Calculated values of electron affinity and mean nearest-neighbour distance for 13 films that contain selenium follow. Method: PBE. Program: VASP.

| crystal | crystal structure | film | electron affinity (eV) | mean nearest-neighbour distance (Å) |
|---|---|---|---|---|
| Pb4SeS3(10-10) | R-3m | 6.2 Å | 4.3 | 2.736 |
| In2SeS(100) | Pmn2_1 | 8.2 Å | 4.4 | 2.535 |
| Zn3Be3Se2S4(010) | Cm | 5.6 Å | 3.9 | 2.136 |
| In2Se3(110) | Imm2 | 7.7 Å | 4.5 | 2.552 |
| Zn3Cd2SeS4(11-20) | R3m | 6.0 Å | 3.9 | 2.377 |
| HgSe(110) | zinc blende | 6.6 Å | 4.7 | 2.656 |
| Sc2GeTe2Se2(100) | Imm2 | 8.5 Å | 4.1 | 2.681 |
| CdSe(10-10) | wurtzite | 3.8 Å | 3.9 | 2.610 |
| Pb3TeSe2(010) | C2/m | 20.2 Å | 4.2 | 3.030 |
| Zn5TeSeS3(100) | Imm2 | 6.0 Å | 3.8 | 2.362 |
| La2Se2S(11-20) | P-6m2 | 9.3 Å | 2.7 | 2.829 |
| MgPbSeS(11-20) | R3m | 8.1 Å | 3.2 | 2.556 |
| Cd3Se2S(100) | Imm2 | 4.3 Å | 3.9 | 2.532 |

The electron affinity ranges from 2.7 eV for La2Se2S(11-20) to 4.7 eV for HgSe(110). Knowing the mean nearest-neighbour distance says little here about the electron affinity. The 8 crystals that contain sulfur have a mean electron affinity of 3.8 eV, the others one of 4.3 eV. The mean nearest-neighbour distance of In2Se3(110) (2.552 Å) nearly matches that of MgPbSeS(11-20) (2.556 Å), while the electron affinity differs clearly, 4.5 eV against 3.2 eV.